I calculated the maximum lasting d-shell moment and maximum instantaneous d-shell moment for 7 crystals of space group F-43m with PBEsol+DMFT, using w2dynamics 1.1.5 on the bands of Quantum ESPRESSO 7.5, and put the results in the table below. For the geometries, I used structures that had already been relaxed with HSE06, a different method. The DMFT results are for the paramagnetic state at 600 K. The mean atomic mass column comes straight from the formula, not from the calculations.

| crystal | max. lasting moment of a d shell (μB) | max. instantaneous moment of a d shell (μB) | mean atomic mass (u) |
|---|---|---|---|
| Ag4WMoO8 | 0.000 | 1.6 | 59.95 |
| ZrMnIrSi | 0.105 | 1.7 | 91.62 |
| ZrMnIrGe | 0.251 | 1.8 | 102.75 |
| BaCaRuBO6 | 2.205 | 2.6 | 38.53 |
| BaCaAlRuO6 | 2.273 | 2.6 | 40.15 |
| BaCaGaRuO6 | 2.310 | 2.6 | 44.42 |
| BaCaInRuO6 | 2.361 | 2.7 | 48.93 |

Going up in maximum instantaneous d-shell moment, the maximum lasting d-shell moment mostly goes up as well: a larger maximum instantaneous d-shell moment tends to come with a larger maximum lasting d-shell moment. One caveat: these calculations say nothing about whether every crystal here can be made, and some are purely hypothetical.